The band gap and mean nearest-neighbour distance in this table came from PBE+D3(BJ) calculations run in GPAW, one for each of the 7 crystals that contain cadmium.

```
crystal    structure  band gap (eV)  mean nearest-neighbour distance (Å)
Ca2CdSnH8       P4mm          0.000                                2.058
ZnCdTeSe        Pmm2          0.606                                2.568
CdSiN2         P-6m2          0.000                                1.947
ZnCdAsBr         R3m          0.000                                2.505
CdHgBr4        P-4m2          1.760                                2.647
CdHgS2           R3m          0.249                                2.542
CdSn2O3         Cmm2          0.000                                2.195
```

The largest mean nearest-neighbour distance in the table belonged to CdHgBr4 (2.647 Å), and the smallest mean nearest-neighbour distance belonged to CdSiN2 (1.947 Å). We saw mean nearest-neighbour distance follow band gap in the main, so that a larger band gap usually went with a larger mean nearest-neighbour distance.